The table below lists Poisson's ratio and volume per atom for 12 crystals of space group Fm-3m. These are calculated values, obtained with PBEsol using VASP 6.6.1.

| crystal | Poisson's ratio | volume per atom (Å³) |
|---|---|---|
| MnNi6Sn | 0.3054 | 11.661 |
| Ta3Fe | 0.3482 | 15.598 |
| Rb2NaInF6 | 0.2649 | 16.351 |
| InMo3 | 0.4130 | 16.385 |
| NbAg3 | 0.3820 | 16.776 |
| Li3Pb | 0.2276 | 18.041 |
| LuYF6 | 0.3252 | 19.854 |
| Li3Mg | 0.3426 | 19.954 |
| BiSb3 | 0.3266 | 27.114 |
| Cs3Bi | 0.2915 | 48.556 |
| CsBa3 | 0.3196 | 64.881 |
| Cs3Rb | 0.3447 | 101.894 |

At the top end of the Poisson's ratio column sits InMo3 with 0.4130. At the bottom end sits Li3Pb with 0.2276. The Poisson's ratio does not say much about the volume per atom here. The two do not follow any clear pattern. Compare Ta3Fe with Cs3Rb: the Poisson's ratio is 0.3482 versus 0.3447, nearly equal, but the volume per atom is 15.598 Å³ versus 101.894 Å³.